## Effective electron mass and volume per atom of crystals that contain magnesium

Using PBEsol+D3 in GPAW, we calculated the effective electron mass and volume per atom of 9 crystals that contain magnesium, and the results are listed below.

\begin{tabular}{lrr}
\hline
crystal & electron mass (mₑ) & volume per atom (Å³) \\
\hline
Mg3ZnSe4 (P-43m) & 0.17 & 24.5 \\
MgF2 (rutile) & 0.52 & 10.9 \\
Mg2AsI (R3m) & 0.15 & 30.0 \\
MgSe (rock salt) & 0.29 & 19.8 \\
MgSe (wurtzite) & 0.19 & 25.3 \\
Li4Mg4Bi3As (P-43m) & 0.07 & 23.4 \\
Li4Mg4BiAs3 (P-43m) & 0.19 & 20.4 \\
MgS (rock salt) & 0.34 & 17.1 \\
MgO (rock salt) & 0.35 & 9.2 \\
\hline
\end{tabular}

Crystals with a larger effective electron mass tend to have a smaller volume per atom, though there are exceptions. Exceptions exist. Take MgSe (wurtzite): its effective electron mass, 0.19 mₑ, is larger than that of Li4Mg4Bi3As, 0.07 mₑ. Yet its volume per atom, 25.3 Å³, is larger than that of Li4Mg4Bi3As, 23.4 Å³. With one element replaced by its heavier group neighbour at each step, the volume per atom climbs throughout: MgO 9.2 Å³, MgS 17.1 Å³, MgSe (rock salt) 19.8 Å³.